### Aluminium vacancies: maximum atomic spin moment and maximum gap near the Fermi level

Listed below are 8 aluminium vacancies together with their maximum atomic spin moment and maximum gap near the Fermi level, each obtained from an LAK calculation in VASP. The crystal structures were relaxed beforehand with PBEsol, a different method from the one used for the values here.

| crystal | crystal structure | defect | max. spin moment of an atom (μB) | max. gap near the Fermi level (eV) |
|---|---|---|---|---|
| ScAlO3 | R3c | Al vacancy, cell of 39 atoms | 0.442 | 4.876 |
| Al5InN6 | P2/m | Al vacancy (site 3 of 3), cell of 23 atoms | 0.411 | 3.422 |
| AlGa2InO6 | R3 | Al vacancy, cell of 39 atoms | 0.345 | 3.286 |
| Na3AlP2 | Ibam | Al vacancy, cell of 23 atoms | 0.296 | 1.608 |
| AlAs | zinc blende | Al vacancy, cell of 31 atoms | 0.293 | 1.325 |
| ScAl3O6 | R3 | Al vacancy (site 2 of 3), cell of 39 atoms | 0.401 | 5.306 |
| Al2O3 | R-3c | Al vacancy, cell of 39 atoms | 0.437 | 6.678 |
| Al2GaInO6 | R3 | Al vacancy (site 1 of 2), cell of 39 atoms | 0.427 | 3.606 |

There is a general tendency for the maximum gap near the Fermi level to be larger where the maximum atomic spin moment is larger, although the pattern is not strict. An exception is the Al vacancy in Al2GaInO6 compared with the Al vacancy in ScAl3O6: although the maximum atomic spin moment of the Al vacancy in Al2GaInO6 is larger (0.427 μB against 0.401 μB), its maximum gap near the Fermi level is smaller (3.606 eV against 5.306 eV). If the table is divided according to whether the crystals contain oxygen, the 5 that do have a mean maximum atomic spin moment of 0.410 μB and the rest 0.333 μB. Of the crystals listed, the Al vacancy in ScAlO3 has the largest maximum atomic spin moment, at 0.442 μB, and the Al vacancy in AlAs the smallest maximum atomic spin moment, at 0.293 μB.